Maximum atomic spin moment and gap between filled and empty levels across point defects in crystals that contain magnesium

The table lists maximum atomic spin moment and gap between filled and empty levels for 15 point defects in crystals that contain magnesium, calculated with HSE06 in VASP. The calculations use structures relaxed with r2SCAN.

```
crystal,crystal structure,defect,max. spin moment of an atom (μB),gap between filled and empty levels (eV)
MgO,rock salt,"Ni-doped, cell of 54 atoms",1.70,5.569
Mg2GeO4,spinel,"Ag-doped, cell of 56 atoms",0.48,0.995
MgMnO2,C2/m,"Cr-doped, cell of 32 atoms",4.53,1.654
Mg2ZnO3,P-6m2,8.33% Cu,0.74,3.604
MgBe4Se4S,Imm2,"Sb-doped, cell of 50 atoms",0.32,1.363
MgIn2O4,spinel,"Mg vacancy, cell of 27 atoms",0.44,1.449
Mg3Te2Se,I-4m2,6.67% Mn,4.49,2.914
MgZn2Se3,P3m1,"Mg vacancy, cell of 23 atoms",0.29,0.000
MgZnO2,P3m1,"Ag-doped, cell of 36 atoms",0.42,1.160
Mg5ZnO6,C2/m,10% Cu,0.73,2.958
MgMoO4,P2/c,6.25% P,0.81,1.607
Mg2ZnCdS4,R3m,"P-doped, cell of 32 atoms",0.33,0.000
Mg2SeS,R3m,"Sb-doped, cell of 28 atoms",0.33,1.272
MgCd2Se3,Cmc2_1,"Sb-doped, cell of 24 atoms",0.35,0.811
MgO2,Pa-3,3.12% B,0.13,0.000
```

A larger gap between filled and empty levels generally goes with a larger maximum atomic spin moment in this set. One exception is Mg2ZnO3 with 8.33% Cu compared with Cr-doped MgMnO2: its gap between filled and empty levels is larger (3.604 eV against 1.654 eV), but its maximum atomic spin moment is smaller (0.74 μB against 4.53 μB). With almost equal gap between filled and empty levels, 2.914 eV for Mg3Te2Se with 6.67% Mn and 2.958 eV for Mg5ZnO6 with 10% Cu, the two differ clearly in maximum atomic spin moment: 4.49 μB against 0.73 μB. Cr-doped MgMnO2 has the largest maximum atomic spin moment in the table, 4.53 μB. The smallest maximum atomic spin moment, 0.13 μB, belongs to MgO2 with 3.12% B.